**Table of volume per atom and lattice parameter c for crystals of space group P4/m that contain oxygen**

Listed here are 9 crystals of space group P4/m that contain oxygen together with their volume per atom and lattice parameter c, each obtained from a PET-OMAD-S calculation in UPET 0.3.1.

<table>
<tr><th>crystal</th><th>volume per atom (Å³)</th><th>c (Å)</th></tr>
<tr><td>Li2TaVO6</td><td>10.4</td><td>3.83</td></tr>
<tr><td>Li2TaPO6</td><td>9.5</td><td>3.81</td></tr>
<tr><td>Li2WSnO6</td><td>11.3</td><td>3.89</td></tr>
<tr><td>Li2TaSbO6</td><td>11.3</td><td>3.92</td></tr>
<tr><td>Na2TaNbO6</td><td>11.9</td><td>3.96</td></tr>
<tr><td>Li2TaNbO6</td><td>11.3</td><td>3.91</td></tr>
<tr><td>Sr2NbWO6</td><td>12.7</td><td>3.99</td></tr>
<tr><td>Na8PtIrO8</td><td>13.2</td><td>4.69</td></tr>
<tr><td>Li2TaAsO6</td><td>10.3</td><td>3.84</td></tr>
</table>

Na8PtIrO8 shows the largest lattice parameter c in the table (4.69 Å), while the smallest belongs to Li2TaPO6 (3.81 Å). Crystals with a larger volume per atom mostly also have a larger lattice parameter c. Li2TaVO6 goes against this trend. Its volume per atom is larger than that of Li2TaAsO6, 10.4 Å³ against 10.3 Å³. Yet its lattice parameter c is smaller, 3.83 Å against 3.84 Å.